## Calculated effective hole mass, band gap and effective electron mass of crystals that contain sulfur

For 6 crystals that contain sulfur, the effective hole mass, band gap and effective electron mass were calculated with mBJ using VASP and are given below. Before the present calculations, all structures had been relaxed using LDA. The mean atomic mass is not a result of the calculations but follows from the chemical formula.

| crystal | structure | hole mass (mₑ) | band gap (eV) | electron mass (mₑ) | mean atomic mass (u) |
|---|---|---|---|---|---|
| LiAlS2 | R-3m | 0.7 | 3.5 | 0.541 | 25 |
| Pb4Se3S | Imm2 | 0.3 | 1.7 | 0.285 | 137 |
| SnPbTeS | R3m | 0.5 | 0.8 | 0.420 | 121 |
| Hg3SeS2 | P3m1 | 0.1 | 0.3 | 0.055 | 124 |
| MgZn2S3 | Imm2 | 0.7 | 4.3 | 0.297 | 42 |
| MgZn4S5 | R3m | 0.7 | 4.0 | 0.282 | 45 |

In most cases, the effective hole mass is larger where the band gap is larger. An exception is formed by Pb4Se3S and SnPbTeS: Pb4Se3S has the larger band gap (1.7 eV against 0.8 eV), yet its effective hole mass is smaller (0.3 mₑ against 0.5 mₑ).